# Crystals of four elements: lattice thermal conductivity at 300 K and longitudinal speed of sound

Below are lattice thermal conductivity at 300 K and longitudinal speed of sound for 7 crystals of four elements. They come from calculations with PBEsol, carried out in the unnamed code.

| crystal | structure | lattice thermal conductivity at 300 K (W/(m K)) | longitudinal speed of sound (km/s) |
|---|---|---|---|
| MgCd4Te3Se2 | R3m | 3.6 | 3.41 |
| Zn2Cd2Te3Se | P3m1 | 2.4 | 3.45 |
| AlGa2InSb4 | Amm2 | 12.9 | 4.00 |
| Al2GaInSb4 | P3m1 | 11.7 | 4.10 |
| Mg2CdSeS2 | Cmc2_1 | 5.9 | 4.72 |
| AlGaInP3 | Imm2 | 31.1 | 5.92 |
| MgGaInO4 | Imma | 15.2 | 6.61 |

The highest longitudinal speed of sound in the table belongs to MgGaInO4 (6.61 km/s), the lowest to MgCd4Te3Se2 (3.41 km/s). On the whole, the lattice thermal conductivity at 300 K rises with the longitudinal speed of sound: where the longitudinal speed of sound is higher, the lattice thermal conductivity at 300 K is mostly higher too. The tendency does not hold for Mg2CdSeS2 and AlGa2InSb4. Although Mg2CdSeS2 has the higher longitudinal speed of sound, 4.72 km/s compared with 4.00 km/s, its lattice thermal conductivity at 300 K of 5.9 W/(m K) is lower than the 12.9 W/(m K) of AlGa2InSb4. Among the 4 crystals that contain indium, the mean longitudinal speed of sound is 5.16 km/s, compared with 3.86 km/s for the remaining ones.